# Table: mean nearest-neighbour distance and minimum direct gap for crystals of space group I-4m2

Below are 16 crystals of space group I-4m2 with their mean nearest-neighbour distance and minimum direct gap, as calculated in SIESTA 5.4.2 with vdW-DF-cx.

```
crystal   mean nearest-neighbour distance (Å)  minimum direct gap (eV)
Cd2HgTe3                                 2.84                    0.188
AlGa2Sb3                                 2.68                    0.268
Sc2SnTe4                                 2.90                    0.370
Mg2Cd3O5                                 2.10                    0.475
AlIn2N3                                  2.05                    0.532
AlGa2As3                                 2.48                    0.716
SnBN2Cl                                  1.81                    0.945
Al3SbAs2                                 2.53                    1.196
TiBN2Cl                                  1.76                    1.360
Sc2H2C                                   2.02                    1.546
Al3As2P                                  2.44                    1.854
Sc2AlN3                                  2.02                    2.371
AlGa2N3                                  1.93                    2.404
HfTiO4                                   1.98                    2.523
ZrBN2Cl                                  1.80                    2.724
Y2AsPO8                                  1.75                    3.897
```

In terms of minimum direct gap, Cd2HgTe3 sits at the low end with 0.188 eV and Y2AsPO8 at the high end with 3.897 eV. There is a rough trend that the minimum direct gap is smaller where the mean nearest-neighbour distance is larger. Al3As2P and SnBN2Cl go the other way. Although the mean nearest-neighbour distance of Al3As2P (2.44 Å) is larger than that of SnBN2Cl (1.81 Å), the minimum direct gap of Al3As2P (1.854 eV) is larger than that of SnBN2Cl (0.945 eV). Likewise, HfTiO4 has the larger mean nearest-neighbour distance when set against TiBN2Cl (1.98 Å and 1.76 Å), yet its minimum direct gap is larger, with 2.523 eV for HfTiO4 and 1.360 eV for TiBN2Cl. The 3 crystals that contain oxygen have a mean minimum direct gap of 2.298 eV, the others one of 1.267 eV. With a mean nearest-neighbour distance of 1.81 Å for SnBN2Cl and 1.80 Å for ZrBN2Cl, the two are almost equal there, yet the minimum direct gap is 0.945 eV against 2.724 eV.